The table below gathers 12 crystals of four elements and gives their maximum zone-centre phonon frequency without LO shift and volume per atom, all calculated with CHGNet 0.3.0 in the chgnet package.

```
crystal    structure  max. phonon at Γ, no LO shift (cm⁻¹)  volume per atom (Å³)
LuNbPb2O6     P4/mmm                                 719.5                 14.66
LuPb2SbO6     P4/mmm                                 734.0                 14.63
SrCaSn2O6     P4/mmm                                 742.5                 13.71
KRuSn2O6      P4/mmm                                 849.3                 13.29
Sr2MnSnO6     P4/mmm                                 611.0                 12.90
HfNbV2O8          P2                                 724.1                 12.85
Ca2NbMnO6     P4/mmm                                 620.5                 12.70
HfTiMo2O8       P2/m                                 647.5                 11.97
Ca2ScVO6      P2_1/c                                 752.7                 11.92
HfTi2MoO8       Cmmm                                 702.4                 11.56
HfTi2VO8        Cmmm                                 791.9                 11.09
Li2NbSbO6        R-3                                 807.7                 10.98
```

No consistent relation between the maximum zone-centre phonon frequency without LO shift and the volume per atom emerges from these values. At one end of the range stands KRuSn2O6, whose maximum zone-centre phonon frequency without LO shift of 849.3 cm⁻¹ is the highest here. At the other end is Sr2MnSnO6, with 611.0 cm⁻¹.